### Results for crystals of space group Fm-3m: elastic constant C11 and minimum optical phonon frequency

Below are 9 crystals of space group Fm-3m with their elastic constant C11 and minimum optical phonon frequency. All values were calculated with MACE-MPA-0 in MACE 0.3.16.

```
crystal,C11 (GPa),min. optical phonon at Γ (cm⁻¹)
LuScAl2O6,405.9,-348.1
SrTi2SnO6,311.1,-166.2
Ca2TiSnO6,310.5,-222.3
PaBa2YO6,210.3,-141.0
Sr2SbPO6,195.5,-125.3
La2MnGa6,140.4,73.1
Ti3Al,134.8,159.5
FeSi3,111.6,-69.6
LiOsPb2O6,92.1,-160.8
```

Of all the crystals here, Ti3Al has the highest minimum optical phonon frequency (159.5 cm⁻¹) and LuScAl2O6 the lowest (-348.1 cm⁻¹). The table suggests that the elastic constant C11 tends to be lower in crystals whose minimum optical phonon frequency is higher, at least as a rule.

There are exceptions, such as La2MnGa6 compared with LiOsPb2O6. The minimum optical phonon frequency is higher for La2MnGa6, at 73.1 cm⁻¹ rather than -160.8 cm⁻¹, and yet the elastic constant C11 is higher, at 140.4 GPa rather than 92.1 GPa. If you take the 6 crystals that contain oxygen, their mean minimum optical phonon frequency comes to -194.0 cm⁻¹, against 54.3 cm⁻¹ for the remainder.

Where the table lists a phonon frequency below zero, the mode is in fact imaginary, so the structure would not be stable in this form.